## Crystals of space group P2/m that contain antimony: density, lattice parameter c and mean nearest-neighbour distance

We calculate the density, lattice parameter c and mean nearest-neighbour distance of 7 crystals of space group P2/m that contain antimony with SevenNet-l3i5 in SevenNet, and the following table reports the results. The calculations do not produce the mean atomic mass. We obtain it from the formula.

| crystal | density (g/cm³) | c (Å) | mean nearest-neighbour distance (Å) | mean atomic mass (u) |
|---|---|---|---|---|
| CoOsSb4 | 9.6 | 6.624 | 2.573 | 122.7 |
| MnCoSb4 | 7.7 | 6.549 | 2.578 | 100.2 |
| Fe3NiSb4 | 8.6 | 6.826 | 2.567 | 89.2 |
| Mn3FeSb4 | 7.6 | 7.000 | 2.666 | 88.5 |
| AlAuSb4O12 | 6.7 | 5.258 | 2.028 | 50.2 |
| AlAgSb4O12 | 6.1 | 5.264 | 2.019 | 45.2 |
| AlCuSb4O12 | 6.0 | 5.199 | 2.020 | 42.8 |

The lattice parameter c spans a range from 5.199 Å for AlCuSb4O12 to 7.000 Å for Mn3FeSb4. The mean nearest-neighbour distance and the lattice parameter c largely move together: where the mean nearest-neighbour distance is larger, the lattice parameter c is usually larger too. Compare MnCoSb4 with Fe3NiSb4. The mean nearest-neighbour distance of MnCoSb4 is larger (2.578 Å against 2.567 Å), while its lattice parameter c is smaller (6.549 Å against 6.826 Å). In the series AlCuSb4O12 5.199 Å, AlAgSb4O12 5.264 Å, AlAuSb4O12 5.258 Å, one element descends its group, and the lattice parameter c rises at some steps and falls at others.